For 13 point defects in crystals that contain vanadium, the table lists the maximum shift of a host atom, defect formation energy, density of states near the Fermi level and outward shift of the neighbours as computed with PBEsol. I ran all calculations in Quantum ESPRESSO 7.5.

\begin{tabular}{lrrrrrr}
\hline
crystal & crystal structure & defect & max. shift of a host atom (Å) & defect formation energy (eV) & DOS within 0.4 eV of the Fermi level (states/eV per atom) & mean outward shift of neighbours (Å) \\
\hline
TaVO4 & Cmmm & O vacancy (next to 2 Ta and 1 V), cell of 23 atoms & 0.1 & 6.16 & 0.57 & -0.068 \\
V2AlC & P6\_3/mmc & C-on-Al antisite, cell of 32 atoms & 0.1 & 4.24 & 0.58 & -0.062 \\
ScV4N5 & P4/mmm & N vacancy (4-fold site), cell of 29 atoms & 0.2 & 3.34 & 0.57 & -0.046 \\
V2RuMo & Heusler & Ru vacancy, cell of 31 atoms & 0.0 & 3.78 & 0.65 & -0.037 \\
NbVC & P3m1 & V-on-Nb antisite, cell of 27 atoms & 0.0 & 0.07 & 0.63 & -0.030 \\
Nb2VCN2 & I4/mmm & C vacancy, cell of 29 atoms & 0.1 & 0.14 & 0.52 & -0.017 \\
VC & rock salt & V vacancy, cell of 31 atoms & 0.0 & 5.07 & 0.49 & -0.011 \\
V3Si & Pm-3n & Si-on-V antisite, cell of 32 atoms & 0.1 & -0.91 & 0.97 & 0.023 \\
VMnC2 & P-6m2 & V vacancy, cell of 35 atoms & 0.1 & 4.65 & 0.41 & 0.054 \\
TaVN2 & P-6 & V vacancy (site 3 of 3), cell of 35 atoms & 0.1 & 4.19 & 0.26 & 0.087 \\
VTlAgF6 & F-43m & Tl vacancy, cell of 35 atoms & 0.2 & 0.93 & 0.48 & 0.112 \\
HfVN2 & P-6m2 & V vacancy, +2.4\% biaxial strain in the (0001) plane, cell of 35 atoms & 0.2 & 2.39 & 0.43 & 0.142 \\
Ta2NbVC4 & Pmm2 & Nb-on-C antisite (site 4 of 4), cell of 32 atoms & 0.7 & 4.82 & 0.39 & 0.218 \\
\hline
\end{tabular}

In general, the density of states near the Fermi level is lower where the outward shift of the neighbours is larger, although the trend is not strict. Compare the Si-on-V antisite in V3Si and the O vacancy in TaVO4. The outward shift of the neighbours of the Si-on-V antisite in V3Si is larger (0.023 Å against -0.068 Å), but its density of states near the Fermi level is higher (0.97 states/eV per atom against 0.57 states/eV per atom), contrary to the tendency. The outward shift of the neighbours ranges from -0.068 Å for the O vacancy in TaVO4 to 0.218 Å for the Nb-on-C antisite in Ta2NbVC4.